For 11 crystals that contain oxygen, the density and effective hole mass given here come from PBEsol+U calculations run in VASP.

| crystal | structure | density (g/cm³) | hole mass (mₑ) |
|---|---|---|---|
| SnO2 | rutile | 6.819 | 1.38 |
| NiO | R-3m | 7.176 | 0.92 |
| TiSnPb2O6 | Pm | 8.544 | 0.72 |
| Ba3CdP2O | P4/mmm | 4.568 | 0.29 |
| MnO2 | P4_2nm | 5.135 | 1.68 |
| TiSnPb2O6 | P4/mmm | 8.714 | 0.49 |
| MgZnCo4O8 | F-43m | 5.877 | 3.20 |
| Ba3ZnP2O | P4/mmm | 4.389 | 0.31 |
| Mg3Cd2O5 | I4/mmm | 5.615 | 0.68 |
| Si3GeO8 | P2/m | 4.756 | 1.24 |
| Na2MoO4 | spinel | 3.658 | 6.38 |

Knowing the effective hole mass of a crystal here says little about its density. TiSnPb2O6 (P4/mmm) has the highest density in the table (8.714 g/cm³), and Na2MoO4 has the lowest density (3.658 g/cm³).